The table below lists the gap between filled and empty levels and substitution energy of 17 point defects in crystals that contain oxygen, all calculated with r2SCAN in the unnamed plane-wave code.

```
crystal    crystal structure                      defect  gap between filled and empty levels (eV)  substitution energy (eV)
SrBi2O6                P-31m  Ti-doped, cell of 27 atoms                                      0.00                     -4.96
Ba3MoO6                 C2/m  Lu-doped, cell of 40 atoms                                      0.00                     -2.55
BaTiO3                  Amm2  Lu-doped, cell of 40 atoms                                      0.00                      0.42
MgZnSi2O6                 R3   V-doped, cell of 40 atoms                                      1.00                      1.22
CrFeO3                   R-3  Ni-doped, cell of 40 atoms                                      0.00                      1.46
TaNbO5                    P1   V-doped, cell of 42 atoms                                      2.78                      1.93
ZnAlGaO4                Imma  In-doped, cell of 28 atoms                                      0.00                      2.44
YScAlInO6                 R3  Si-doped, cell of 40 atoms                                      0.00                      2.99
Zr3HfO8                I-42m  Ta-doped, cell of 48 atoms                                      0.18                      3.42
BiFeO3                   R3c  Ag-doped, cell of 30 atoms                                      0.57                      3.67
ZnO                rock salt  Ag-doped, cell of 32 atoms                                      0.00                      3.71
LaAlO3                  R-3c  Ca-doped, cell of 40 atoms                                      0.00                      3.83
Ti4Bi2O11               C2/m  Se-doped, cell of 34 atoms                                      2.40                      5.13
La2O3                  P-3m1  Br-doped, cell of 45 atoms                                      0.00                      6.25
MgGeO3                   R-3  Ag-doped, cell of 40 atoms                                      0.00                      7.19
Ta2O5                   Cmmm  Ir-doped, cell of 28 atoms                                      0.50                      9.10
PbTiO3                  P4mm  Cd-doped, cell of 40 atoms                                      0.00                      9.24
```

Within this table, knowing the gap between filled and empty levels of a crystal does not help to predict its substitution energy in any clear way. A quick scan shows that the substitution energy ranges from -4.96 eV for Ti-doped SrBi2O6 up to 9.24 eV for Cd-doped PbTiO3. A note on the defects: they are neutral, and their energies are for atoms exchanged with the pure elements.